**Calculated maximum gap near the Fermi level and distance to the site's neighbours of point defects in crystals that contain oxygen**

In this example we computed the maximum gap near the Fermi level and distance to the site's neighbours of 10 point defects in crystals that contain oxygen. Every calculation used r2SCAN and was run in VASP 6.6.1.

```
crystal  crystal structure                      defect  max. gap near the Fermi level (eV)  mean distance to neighbours (Å)
SrO              rock salt  Se-doped, cell of 32 atoms                               3.491                            2.830
SiGe3O8               Cmmm  Sb-doped, cell of 48 atoms                               2.355                            1.986
ZnSnO3                 R32  Mg-doped, cell of 40 atoms                               1.969                            2.115
KNbO3                 Amm2  Cl-doped, cell of 40 atoms                               2.001                            2.500
ZrO2              P4_2/nmc                    12.5% Ag                               3.211                            2.081
CaCu2O2           I4_1/amd                      25% Co                               1.065                            1.832
WO3                 P6/mmm                    16.7% Pt                               0.703                            1.923
Ba2HfO4             I4/mmm   V-doped, cell of 35 atoms                               1.325                            1.978
TiO2              I4_1/amd  Sc-doped, cell of 30 atoms                               2.649                            2.072
SrWO4               I4_1/a                      25% Lu                               3.657                            2.373
```

- The largest maximum gap near the Fermi level in the table belonged to SrWO4 with 25% Lu, with 3.657 eV, and the smallest to WO3 with 16.7% Pt, with 0.703 eV.
- When we sorted the crystals by distance to the site's neighbours, the maximum gap near the Fermi level mostly rose along with it: where the distance to the site's neighbours was larger, the maximum gap near the Fermi level was usually larger too.
- The trend did not hold for every pair. Cl-doped KNbO3 had the larger distance to the site's neighbours (2.500 Å against 2.081 Å), yet its maximum gap near the Fermi level (2.001 eV) was smaller than that of ZrO2 with 12.5% Ag (3.211 eV).
- The distance to the site's neighbours alone did not fix the maximum gap near the Fermi level. For example, Mg-doped ZnSnO3 (2.115 Å) and ZrO2 with 12.5% Ag (2.081 Å) were very close in distance to the site's neighbours, but their maximum gap near the Fermi level values, 1.969 eV and 3.211 eV, were clearly apart.